Below are the formation energy, longitudinal speed of sound and mean nearest-neighbour distance for 8 crystals of three elements. All values were calculated with PET-OMAD-S using UPET.

```
crystal            formation energy (eV/atom)  longitudinal speed of sound (km/s)  mean nearest-neighbour distance (Å)
ZnCd4Se5 (Cm)                           -0.58                                 3.7                                 2.56
Ba2Ge5Sn (Amm2)                         -0.41                                 3.2                                 2.85
LiSc2Rh (Heusler)                       -0.54                                 5.0                                 2.80
TaNbBi2 (Cm)                             0.36                                 3.7                                 2.84
Ta6AlPt (Pm-3)                          -0.31                                 4.4                                 2.64
Pd2SiGe (Pmn2_1)                        -0.57                                 5.0                                 2.46
TaNbAs2 (R-3m)                          -0.15                                 4.6                                 2.61
Hf2TaC3 (Immm)                          -0.96                                 6.0                                 2.26
```

In most cases, a crystal with a larger mean nearest-neighbour distance has a lower longitudinal speed of sound. LiSc2Rh goes against this tendency. Its mean nearest-neighbour distance is larger than that of ZnCd4Se5 (2.80 Å against 2.56 Å), yet its longitudinal speed of sound, 5.0 km/s, is higher than the 3.7 km/s of ZnCd4Se5.